## Density of states near the Fermi level, phonon-limited resistivity at 300 K, Young's modulus and lattice parameter b for a set of crystals of space group Fmmm that contain silicon

This table collects calculated density of states near the Fermi level, phonon-limited resistivity at 300 K, Young's modulus and lattice parameter b for 6 crystals of space group Fmmm that contain silicon. The calculations were carried out in the unnamed plane-wave code with PBEsol.

```
crystal  DOS within 0.2 eV of the Fermi level (states/eV per atom)  resistivity from phonons at 300 K (μΩ cm)  Young's modulus (GPa)   b (Å)
TaW2Si6                                                       0.26                                       16.5                    412  7.9142
VW2Si6                                                        0.31                                       18.3                    411  7.7993
TaMoSi                                                        0.80                                       53.4                    297  8.4133
TiMoSi                                                        0.84                                       47.3                    295  8.2477
NbMoSi                                                        0.83                                       40.0                    287  8.3819
TaNbSi                                                        0.62                                       39.0                    286  8.6818
```

The phonon-limited resistivity at 300 K is highest for TaMoSi, at 53.4 μΩ cm, and lowest for TaW2Si6, at 16.5 μΩ cm. In most cases a higher phonon-limited resistivity at 300 K goes with a higher density of states near the Fermi level. TaMoSi goes against this. Its phonon-limited resistivity at 300 K is higher than that of TiMoSi (53.4 μΩ cm against 47.3 μΩ cm), yet its density of states near the Fermi level is lower (0.80 states/eV per atom against 0.84 states/eV per atom). Taking the 3 crystals that contain molybdenum on their own gives a mean phonon-limited resistivity at 300 K of 46.9 μΩ cm, while the rest of the table averages 24.6 μΩ cm.